For 13 point defects in crystals that contain zinc we calculated the defect formation energy, outward shift of the neighbours and maximum gap near the Fermi level with r2SCAN in the unnamed plane-wave code, and the table collects the results.

```
crystal      crystal structure                                                       defect  defect formation energy (eV)  mean outward shift of neighbours (Å)  max. gap near the Fermi level (eV)
Zn3AlInO6                  R3m                    O vacancy (site 4 of 6), cell of 32 atoms                           6.6                                 0.001                                 0.6
ZnBe5O6                     Cm                    O vacancy (site 1 of 6), cell of 35 atoms                           8.0                                 0.005                                 3.3
Zn3Cd4SeS6                 R3m                    S vacancy (site 6 of 6), cell of 41 atoms                           2.9                                −0.346                                 1.3
MgZnO2                    P3m1                    O vacancy (site 5 of 6), cell of 47 atoms                           5.8                                −0.034                                 1.2
ZnGaAgSe3                   Cm                          Zn-on-Ga antisite, cell of 36 atoms                           0.4                                 0.021                                 0.7
Zn3Ga2Se6                   R3                                 Zn vacancy, cell of 43 atoms                           3.0                                −0.381                                 1.0
Zn2BiSbO6                  R-3                          Zn-on-Sb antisite, cell of 40 atoms                           4.0                                 0.082                                 2.0
ZnCd3Te2Se2               P3m1  Cd-on-Se antisite (next to 1 Cd and 3 Zn), cell of 32 atoms                           3.5                                 0.148                                 0.3
Zn4SeS3                   P3m1                    S vacancy (site 3 of 3), cell of 31 atoms                           4.2                                −0.227                                 1.5
Zn2SeS                   P-4m2                           S-on-Se antisite, cell of 32 atoms                          −0.3                                −0.086                                 2.2
Zn3Hg2Se5                 Imm2                          Zn-on-Hg antisite, cell of 30 atoms                          −1.1                                −0.173                                 0.7
Zn5CdTe6                    Cm                   Te vacancy (site 1 of 6), cell of 23 atoms                           3.3                                −0.027                                 1.6
Zn4TeSe2S                I-42m                           Se-on-S antisite, cell of 32 atoms                           0.3                                 0.087                                 1.9
```

- The outward shift of the neighbours is largest for the Cd-on-Se antisite in ZnCd3Te2Se2 (0.148 Å) and smallest for the Zn vacancy in Zn3Ga2Se6 (−0.381 Å).
- If you look for a relation between the outward shift of the neighbours and the defect formation energy here, you won't find a clear one.
- The 3 crystals that contain tellurium have a mean outward shift of the neighbours of 0.069 Å. For the rest, the mean is −0.114 Å.

Each defect is neutral, and its energy is given for atoms exchanged with the pure elements.